# Calculated density of states near the Fermi level and volume per atom of crystals that contain hafnium

The table below lists the density of states near the Fermi level and volume per atom of 8 crystals that contain hafnium, as calculated with vdW-DF-cx in SIESTA 5.4.2.

```
crystal,structure,DOS within 0.2 eV of the Fermi level (states/eV per atom),volume per atom (Å³)
HfCu2SnO4,Cm,0.179,13.5
Zr2HfTa2N5,R-3m,0.346,11.3
ZrHf2Ti2N5,Imm2,0.349,10.9
HfMo3N4,C2/m,0.372,10.4
HfPtTe4,P2/m,0.376,28.1
Zr2HfTi2N5,R-3m,0.377,10.9
Zr2HfV2N5,R-3m,0.511,10.5
Hf2TiNbSi4,Pmmm,0.515,16.2
```

Of the crystals in the table, Hf2TiNbSi4 has the highest density of states near the Fermi level, at 0.515 states/eV per atom, and HfCu2SnO4 the lowest density of states near the Fermi level, at 0.179 states/eV per atom. The values for density of states near the Fermi level and volume per atom appear unrelated in this table. The comparison of HfMo3N4 with HfPtTe4 shows that nearly equal density of states near the Fermi level (0.372 states/eV per atom against 0.376 states/eV per atom) can come with a clearly different volume per atom (10.4 Å³ against 28.1 Å³).